## Minimum direct gap, ionisation energy and electron affinity across films that contain titanium

For 21 films that contain titanium, the table gives minimum direct gap, ionisation energy and electron affinity. Everything in it was computed with HSE06 in VASP 6.6.1. The atomic positions and cells were relaxed with PBEsol first, and the calculations here were run on those structures.

| crystal | crystal structure | film | minimum direct gap (eV) | ionisation energy (eV) | electron affinity (eV) |
|---|---|---|---|---|---|
| CsRbTiF6(11-20) | P3m1 | 6.0 Å | 7.167 | 9.223 | 2.06 |
| Ti3S2O4(001) | – | 7 Å, S at the surface | 2.057 | 7.471 | 5.41 |
| BaTiSe3(11-20) | P3m1 | 6.8 Å | 2.072 | 5.464 | 3.40 |
| CaTiO3(001) | Pnma | 8.0 Å | 3.832 | 7.126 | 3.29 |
| Ti3SeO5(001) | – | 14 Å, Se at the surface | 2.907 | 7.253 | 4.61 |
| TiSiO4(100) | Cmmm | 15.6 Å | 2.473 | 8.632 | 6.16 |
| Sc2TiSiO7(010) | Cm | 8.7 Å | 5.658 | 7.474 | 1.82 |
| TiO2(001) | Pbcn | 9.8 Å | 4.057 | 7.979 | 3.95 |
| ZrTiO4(001) | P2/c | 12.7 Å | 3.811 | 7.076 | 3.27 |
| Ti2SO3(001) | – | 9 Å, S at the surface | 3.349 | 7.880 | 4.70 |
| TiSnO4(010) | Cmmm | 13.3 Å | 3.467 | 8.433 | 4.97 |
| TiRhAs(110) | – | 8 Å, As at the surface | 0.611 | 4.382 | 3.77 |
| TiSiN2O(010) | Cc | 11.6 Å | 3.063 | 6.025 | 2.96 |
| Ti2SeO3(001) | – | 9 Å, Se at the surface | 2.925 | 7.265 | 4.54 |
| TiSiC2(11-20) | R3m | 4.8 Å | 0.878 | 4.558 | 3.71 |
| KLaTiO4(100) | P4/nmm | 9.5 Å | 4.138 | 5.424 | 1.33 |
| KTi2AlO6(110) | Amm2 | 6.4 Å | 1.533 | 4.590 | 3.06 |
| TiPtSi(010) | Pnma | 3.8 Å | 0.224 | 4.558 | 4.33 |
| TiPtSn2Te8(110) | – | 11 Å, Ti at the surface | 1.016 | 5.377 | 4.52 |
| TiC(110) | zinc blende | 6.7 Å | 1.233 | 4.119 | 3.14 |
| HfTiO4(001) | P2/c | 10.1 Å | 3.708 | 7.015 | 3.31 |

As a rule, a larger minimum direct gap goes along with a higher ionisation energy in this table, though it doesn't hold for every pair. KLaTiO4(100) and TiSiO4(100) go against it. The minimum direct gap of KLaTiO4(100) is larger than that of TiSiO4(100) (4.138 eV and 2.473 eV), but the ionisation energy of KLaTiO4(100) is lower: 5.424 eV compared with 8.632 eV. The same thing happens with TiSiN2O(010) and Ti3S2O4(001). The minimum direct gap of TiSiN2O(010) is larger than that of Ti3S2O4(001) (3.063 eV vs. 2.057 eV), yet its ionisation energy is lower (6.025 eV vs. 7.471 eV). CsRbTiF6(11-20) has the largest minimum direct gap in the table (7.167 eV), and TiPtSi(010) has the smallest minimum direct gap (0.224 eV).